## Crystals that contain tin: Young's modulus and transverse speed of sound

For 19 crystals that contain tin we computed the Young's modulus and transverse speed of sound with GFN1-xTB in tblite, and the results are collected in the table.

\begin{tabular}{lrr}
\hline
crystal & Young's modulus (GPa) & transverse speed of sound (km/s) \\
\hline
Si5SnC6 (C2) & 304.77 & 5.564 \\
Si4SnC5 (Cm) & 302.37 & 5.405 \\
Si4SnC5 (Imm2) & 300.97 & 5.394 \\
Si9Sn (R3m) & 100.15 & 3.794 \\
Si8GeSn (R3m) & 97.01 & 3.537 \\
Si5Ge4SnC2 (Cm) & 116.03 & 3.277 \\
Si3Sn (C2/m) & 94.90 & 3.209 \\
Si3Sn (R-3m) & 86.55 & 3.053 \\
Si4GeSn (Pmma) & 85.97 & 3.042 \\
Si3Ge2SnC2 (P3m1) & 102.63 & 2.963 \\
Si2Sn (I4\_1/amd) & 82.94 & 2.849 \\
Si5Ge5Sn2 (Cm) & 86.45 & 2.813 \\
Si5Ge3Sn2 (R3m) & 81.48 & 2.763 \\
Si3Ge4Sn (P-43m) & 84.34 & 2.736 \\
Si6GeSn5 (P31m) & 65.91 & 2.361 \\
Si2Ge4SnPb (I-4) & 77.91 & 2.355 \\
SiSn (P6\_3mc) & 54.87 & 2.136 \\
Ge3Sn (Fmm2) & 54.15 & 1.970 \\
SiSn4 (R-3m) & 20.20 & 1.148 \\
\hline
\end{tabular}

Si5SnC6 has the highest Young's modulus in the table, at 304.77 GPa, and SiSn4 has the lowest Young's modulus, at 20.20 GPa. Crystals with a higher Young's modulus tend to have a higher transverse speed of sound as well, though this is not a strict rule.

Compare Si3Ge2SnC2 with Si3Sn (C2/m). Although Si3Ge2SnC2 has a higher Young's modulus (102.63 GPa versus 94.90 GPa), its transverse speed of sound is lower (2.963 km/s versus 3.209 km/s). Likewise, Si5Ge4SnC2 has a higher Young's modulus than Si9Sn (116.03 GPa and 100.15 GPa), whereas its transverse speed of sound, 3.277 km/s, is lower than the 3.794 km/s of Si9Sn. Averaged over the 5 crystals that contain carbon, the Young's modulus is 225.35 GPa. For the remaining crystals the average is 76.63 GPa.